I ran B3LYP calculations in the unnamed plane-wave code for 8 crystals that contain indium and collected their minimum direct gaps in the table below. Before these calculations, all structures had been relaxed with PBE. I derived the mean atomic mass from each formula. It is not an output of the calculations.

```
crystal,structure,mean atomic mass (u),minimum direct gap (eV)
ScInN2,R-3m,46.95,2.801
YInSiGeO7,P1,37.86,5.110
AlInSiGeO7,P1,32.23,4.948
In5AsP4,R3m,77.29,1.008
AlGa2InO6,Cm,37.72,4.234
Y2Sc2AlIn3N8,P2,46.95,2.523
InCuSe2,I-42d,84.08,0.859
In5BN6,Pmm2,55.75,0.895
```

- The minimum direct gap ranges from 0.859 eV for InCuSe2 to 5.110 eV for YInSiGeO7.
- Crystals with a higher mean atomic mass tend to have a smaller minimum direct gap, though not in every case.
- An example against the trend: YInSiGeO7 has a higher mean atomic mass than AlInSiGeO7, 37.86 u compared with 32.23 u, and still a larger minimum direct gap, 5.110 eV compared with 4.948 eV.
- Taking only the 3 crystals that contain oxygen, I get a mean minimum direct gap of 4.764 eV, compared with 1.617 eV for all other entries.